Crystals that contain caesium: elastic constant C44, minimum direct gap and longitudinal speed of sound

The following 6 crystals that contain caesium were calculated with vdW-DF-C09 in SIESTA 5.4.2, and the table reports their elastic constant C44, minimum direct gap and longitudinal speed of sound.

```
crystal            C44 (GPa)  minimum direct gap (eV)  longitudinal speed of sound (km/s)
Cs2HgSe (Heusler)         21                      2.0                               2.493
Cs2HgS (Heusler)          19                      2.0                               2.525
Cs2HgTe (Heusler)         19                      2.2                               2.359
Cs2ClF (P4/mbm)           10                      5.2                               2.967
Cs2BrF (P4/mbm)           10                      4.4                               2.737
CsKCdSe2 (P-4m2)           4                      1.1                               2.940
```

The elastic constant C44 is highest for Cs2HgSe and lowest for CsKCdSe2, with values of 21 GPa and 4 GPa respectively. Taken as a whole, the entries with a higher elastic constant C44 show a lower longitudinal speed of sound in most cases.

A case that does not fit is the comparison of Cs2HgSe (elastic constant C44 21 GPa, longitudinal speed of sound 2.493 km/s) with Cs2HgTe (elastic constant C44 19 GPa, longitudinal speed of sound 2.359 km/s), where the higher elastic constant C44 is accompanied by a higher longitudinal speed of sound. In the sequence Cs2HgS 19 GPa, Cs2HgSe 21 GPa, Cs2HgTe 19 GPa, where a single element descends its group, the elastic constant C44 is not monotonic. A mean elastic constant C44 of 20 GPa is found for the 3 crystals that contain mercury, against 8 GPa for all other entries.